## A table of bulk modulus, elastic constant C13 and formation energy for crystals of four elements

This table brings together 6 crystals of four elements and their bulk modulus, elastic constant C13 and formation energy. The numbers come from r2SCAN calculations run in the unnamed plane-wave code.

```
crystal,structure,bulk modulus (GPa),C13 (GPa),formation energy (eV/atom)
Ba3Hf2PbO9,P4/mmm,155,82,-3.0677
ZnAlSbSe,R3m,56,31,-0.5277
CaCoNiSn2,I-4m2,75,59,-0.2585
ZrHf2C2N,P3m1,251,123,-1.4452
Ti2Pt2SiGe,P-4m2,173,141,-1.0224
Zn2Cd2SeS3,P3m1,63,43,-0.8334
```

Of all the crystals in the table, CaCoNiSn2 has the highest formation energy at -0.2585 eV/atom, while Ba3Hf2PbO9 has the lowest formation energy at -3.0677 eV/atom. A higher formation energy mostly goes with a lower bulk modulus in this table, although the trend is not strict. CaCoNiSn2 goes against this: its formation energy is higher than that of ZnAlSbSe (-0.2585 eV/atom against -0.5277 eV/atom), yet its bulk modulus is higher (75 GPa against 56 GPa).

Calculations of this kind do not tell us whether all of these crystals can actually be made. Some of them exist only on paper.